## Computed formation energy and volume per atom of crystals of space group P3m1

The following table gives the formation energy and volume per atom for 16 crystals of space group P3m1. These values come from PET-OMat-S+D3(BJ) calculations carried out in UPET. The column of mean atomic mass is determined by the formula, not by the calculations. These calculations do not establish that every listed crystal can be made. Some are known only on paper.

| crystal | formation energy (eV/atom) | volume per atom (Å³) | mean atomic mass (u) |
|---|---|---|---|
| Hg3Te2Se | -0.10 | 33.3 | 156.0 |
| HgZnTe2 | -0.21 | 31.6 | 130.3 |
| Cd3Te2Se | -0.41 | 32.6 | 111.9 |
| BeCd2Te2Se | -0.37 | 28.1 | 94.7 |
| Zn3Te2Se | -0.46 | 26.3 | 88.4 |
| In3As2P | -0.17 | 27.6 | 87.5 |
| Ga3SbAs2 | -0.19 | 24.9 | 80.1 |
| In4SeS3 | -0.57 | 27.1 | 79.3 |
| Zr2SeS3 | -1.59 | 22.5 | 59.6 |
| TiSn3SeS7 | -0.71 | 22.1 | 58.9 |
| ZnSnS3 | -0.55 | 22.3 | 56.1 |
| Ga3InN4 | -0.42 | 12.5 | 47.5 |
| ScGaN2 | -1.14 | 12.9 | 35.7 |
| Be3CdS4 | -0.92 | 16.3 | 33.5 |
| ScAlGaN3 | -1.19 | 9.7 | 30.6 |
| ScAl3N4 | -1.54 | 11.3 | 22.7 |

The formation energy is highest for Hg3Te2Se (-0.10 eV/atom) and lowest for Zr2SeS3 (-1.59 eV/atom). Where the formation energy is higher, the mean atomic mass is usually higher too. Compared with Zr2SeS3, Be3CdS4 has a higher formation energy (-0.92 eV/atom against -1.59 eV/atom) but a lower mean atomic mass (33.5 u against 59.6 u), contrary to the trend. Crystals that contain scandium, 3 in number, have a mean formation energy of -1.29 eV/atom, whereas the others have one of -0.51 eV/atom. Going down the group (Zn3Te2Se -0.46 eV/atom, Cd3Te2Se -0.41 eV/atom, Hg3Te2Se -0.10 eV/atom), the formation energy increases at every step.